**Computed density, formation energy, volume per atom and maximum atomic spin moment, crystals of space group P-3m1**

Given: the density, formation energy, volume per atom and maximum atomic spin moment of 11 crystals of space group P-3m1, as calculated with PBE in Quantum ESPRESSO.

| crystal | density (g/cm³) | formation energy (eV/atom) | volume per atom (Å³) | max. spin moment of an atom (μB) |
|---|---|---|---|---|
| Al2FeCo3 | 6.859 | -0.3966 | 11.6 | 2.8 |
| AlCoRu2 | 8.983 | -0.0381 | 13.3 | 1.7 |
| MnCdS2 | 4.974 | -0.4835 | 19.3 | 4.3 |
| Cs2LiFeF6 | 4.018 | -2.6499 | 18.3 | 3.9 |
| CrCuS2 | 4.920 | -0.4511 | 15.2 | 2.7 |
| Co3Ni2Cu | 8.979 | 0.0143 | 11.0 | 1.8 |
| AlCoRh2 | 9.003 | -0.3035 | 13.5 | 2.0 |
| MnPtS2 | 8.179 | -0.2188 | 15.9 | 3.4 |
| MgMn2F6 | 3.999 | -2.6549 | 11.4 | 4.3 |
| Rb2LiFeF6 | 3.519 | -2.6325 | 16.4 | 3.9 |
| Co2NiRu3 | 10.632 | 0.2852 | 12.5 | 1.3 |

The density ranges from 3.519 g/cm³ for Rb2LiFeF6 to 10.632 g/cm³ for Co2NiRu3. As a tendency, the formation energy is higher where the density is higher. An exception: AlCoRh2 has a higher density than Co3Ni2Cu (9.003 g/cm³ against 8.979 g/cm³), and still its formation energy of -0.3035 eV/atom is lower than that of Co3Ni2Cu, 0.0143 eV/atom. Split the table: 3 crystals contain fluorine, with a mean density of 3.845 g/cm³. The others average 7.816 g/cm³.